The table below lists the band gaps of 10 crystals that contain strontium, calculated with PBE+D3 in Quantum ESPRESSO. Structural relaxation was carried out separately, using PBEsol, before the properties were calculated. Note on the mean atomic mass: it follows from the composition and is not an output of the calculations.

| crystal | structure | band gap (eV) | mean atomic mass (u) |
|---|---|---|---|
| Sr2Li2AlSn | P6_3mc | 0.00 | 55.80 |
| SrGe2PbO6 | P4/mmm | 0.00 | 53.61 |
| BaSrHgAs2 | P3m1 | 0.00 | 115.08 |
| SrAl2In2 | Imm2 | 0.00 | 74.24 |
| BaSrHgBi2 | P3m1 | 0.00 | 168.70 |
| SrCd2As2 | P-3m1 | 0.28 | 92.46 |
| SrO2 | Cmcm | 2.61 | 39.87 |
| SrO | rock salt | 3.32 | 51.81 |
| SrCaO2 | P4/mmm | 3.35 | 39.92 |
| SrCa3O4 | Pm-3m | 3.37 | 33.98 |

The mean band gap is 2.53 eV among the 5 crystals that contain oxygen and 0.06 eV among the rest. As a rule, though not in every case, the mean atomic mass is lower where the band gap is larger. Compare SrCd2As2 with SrGe2PbO6: the former has the larger band gap, at 0.28 eV against 0.00 eV, but its mean atomic mass of 92.46 u is higher than the 53.61 u of SrGe2PbO6.

Band gaps calculated with PBE+D3 are usually smaller than measured ones. Calculations of this kind do not show whether all of these crystals can be made, and some of them exist only on paper.